**Calculated values of band gaps for crystals with the cubic perovskite structure that contain fluorine**

We calculate the band gaps of 11 crystals with the cubic perovskite structure that contain fluorine with r2SCAN in VASP 6.6.1, and the table below gives the results. The crystal structures come from an earlier relaxation with PBE. The formula alone gives the mean atomic mass, so this column is not a calculated result.

```
crystal  band gap (eV)  mean atomic mass (u)
CsPbF3            3.38                    79
CsTlF3            0.00                    79
CsHgF3            1.17                    78
CsCdF3            3.99                    60
RbNbF3            0.00                    47
KCdF3             3.76                    42
RbMnF3            2.51                    39
RbVF3             2.68                    39
KCoF3             0.00                    31
KNiF3             3.16                    31
KFeF3             0.00                    30
```

The band gap does not follow the mean atomic mass in any clear way in this set.